### Electron affinity, band gap and ionisation energy for films with (010) faces: calculated values

Listed below are 12 films with (010) faces with their electron affinity, band gap and ionisation energy. All values were calculated with PBE0@PBE in GPAW 26.7.0. All structures used here had first been relaxed with PBEsol.

```
crystal	crystal structure	film	electron affinity (eV)	band gap (eV)	ionisation energy (eV)
BaCl2(010)	Pnma	7.0 Å	1.169	7.29	8.46
MgSnO2(010)	P2_1/m	7.0 Å	2.228	3.47	5.69
ZrHfO4(010)	Pc	5.2 Å	2.385	6.54	8.92
AlGaB2N4(010)	Cm	7.1 Å	2.424	4.12	6.54
Zn2SeS(010)	Cm	3.9 Å	2.531	4.76	7.29
GaAlN2(010)	Pmc2_1	10.9 Å	2.792	4.29	7.08
AlGa2N3(010)	Immm	6.2 Å	3.290	2.33	5.62
Al5InN6(010)	C2/m	13.3 Å	3.455	2.14	5.60
Al2In2As3P(010)	Cm	8.2 Å	3.481	2.47	5.95
Ga3AsP2(010)	Cm	11.7 Å	3.559	2.34	5.90
Ga5SbAs2P2(010)	Cm	6.0 Å	4.281	1.47	5.75
AlGa2AsP2(010)	Cm	5.9 Å	4.467	1.70	6.16
```

A tendency can be seen for the ionisation energy to be higher where the band gap is larger. This does not hold for MgSnO2(010) and AlGa2AsP2(010). The band gap of MgSnO2(010) is larger (3.47 eV against 1.70 eV), but its ionisation energy is lower, at 5.69 eV against 6.16 eV.